The table below lists the minimum direct gaps of 7 crystals that contain gallium, as calculated with r2SCAN in GPAW 26.7.0. The crystal structures used here had previously been relaxed with rev-vdW-DF2. The mean atomic mass in the table is not a calculated result but follows from the chemical formula. Whether each of these crystals can be synthesised is not established by such calculations. Some are known only as hypothetical structures.

| crystal | structure | minimum direct gap (eV) | mean atomic mass (u) |
|---|---|---|---|
| GaGe2SbS5 | P3m1 | 0.65 | 55.2 |
| GaTe | P-6m2 | 0.88 | 98.7 |
| GaTe | R3m | 0.89 | 98.7 |
| Ga2PBr | P-6m2 | 1.10 | 62.6 |
| GaP | Fmm2 | 1.39 | 50.3 |
| GaInBr2Cl2 | C2/m | 2.22 | 69.2 |
| GaTlBr2Cl2 | C2/m | 2.34 | 84.1 |

Of the crystals listed, GaTlBr2Cl2 has the largest minimum direct gap, 2.34 eV, and GaGe2SbS5 has the smallest minimum direct gap, 0.65 eV. When the mean atomic mass is compared with the minimum direct gap across the table, no systematic trend emerges.